The table covers 8 crystals of space group Amm2 that contain sulfur. Its columns give the net spin moment per atom and band gap, computed with PBE in GPAW.

```
crystal       net moment per atom (μB)  band gap (eV)
MnCd3S4                           0.62            0.5
Cd3CoSe3S                         0.38            0.2
Cd3CoS4                           0.38            0.3
Cd3CoSe2S2                        0.38            0.3
Cd3CoSeS3                         0.38            0.4
MgFeS2O8                          0.33            0.2
MnCdCu4Sn2S8                      0.31            0.0
Cd3NiS4                           0.25            0.0
```

On the whole, a crystal with a larger net spin moment per atom also has a larger band gap. This is a tendency, not a law. With PBE, calculated band gaps tend to fall below measured values.